# Band gaps for a set of crystals of space group R-3c that contain oxygen

The following values of the band gaps refer to 10 crystals of space group R-3c that contain oxygen and were obtained from LDA calculations performed with ABINIT. All structures used here were previously relaxed with PBEsol. The column giving the mean atomic mass follows from the formula and therefore carries no computational uncertainty.

| crystal | mean atomic mass (u) | band gap (eV) |
|---|---|---|
| LiNO3 | 13.8 | 2.952 |
| LiAsO3 | 26.0 | 2.332 |
| NbCuO3 | 40.9 | 0.369 |
| Ga2O3 | 37.5 | 2.750 |
| SrSnO3 | 50.9 | 1.855 |
| YAlO3 | 32.8 | 5.058 |
| In2O3 | 55.5 | 1.079 |
| LiPO3 | 17.2 | 3.664 |
| KBe2BO3F2 | 17.1 | 5.947 |
| Sc2O3 | 27.6 | 4.165 |

Crystals with a higher mean atomic mass tend, on the whole, to have a smaller band gap. One departure from this pattern concerns YAlO3 and LiNO3. The mean atomic mass of YAlO3 is higher (32.8 u against 13.8 u), while its band gap is larger (5.058 eV against 2.952 eV).

The band gap ranges from 0.369 eV for NbCuO3 to 5.947 eV for KBe2BO3F2. The series LiNO3 2.952 eV, LiPO3 3.664 eV, LiAsO3 2.332 eV differs only in one element, taken from successive rows of the same group, but the band gap shows no monotonic trend along it. Calculations with LDA typically yield band gaps below the measured ones.